## Calculated values: minimum optical phonon frequency, elastic constant C44 and shear modulus of crystals that contain titanium

Below are 11 crystals that contain titanium with their minimum optical phonon frequency, elastic constant C44 and shear modulus. The values come from calculations with PET-OMat-S, run in UPET.

```
crystal             min. optical phonon at Γ (cm⁻¹)  C44 (GPa)  shear modulus (GPa)
TiTa5C6 (P-3m1)                                  70        210               180.19
Hf2TiNb2C5 (I4mm)                                98        157               177.82
TiNbCN (I4_1md)                                 164        143               164.62
YTi3N4 (Pm-3m)                                  158        128               141.19
Hf2TiNb2N5 (R3m)                                 77        173               120.53
La2TiGaO6 (P4/mmm)                              −26         57                73.39
TiAl3Ni4 (Im-3m)                                114         92                61.79
Ti6FeTeS (P-6)                                  107         64                54.02
Ti2AlAg (I4/mmm)                                150         83                36.96
TiCoCuAg (P4mm)                                 121         63                35.61
SrTiBePb2 (P4/nmm)                               44         26                21.74
```

The minimum optical phonon frequency ranges from −26 cm⁻¹ for La2TiGaO6 to 164 cm⁻¹ for TiNbCN. The elastic constant C44 does not follow the minimum optical phonon frequency in any clear way. The mean minimum optical phonon frequency is 133 cm⁻¹ for the 3 crystals that contain nitrogen and 85 cm⁻¹ for the rest. The table lists imaginary frequencies as negative numbers. Where one appears, the structure is not stable in this form.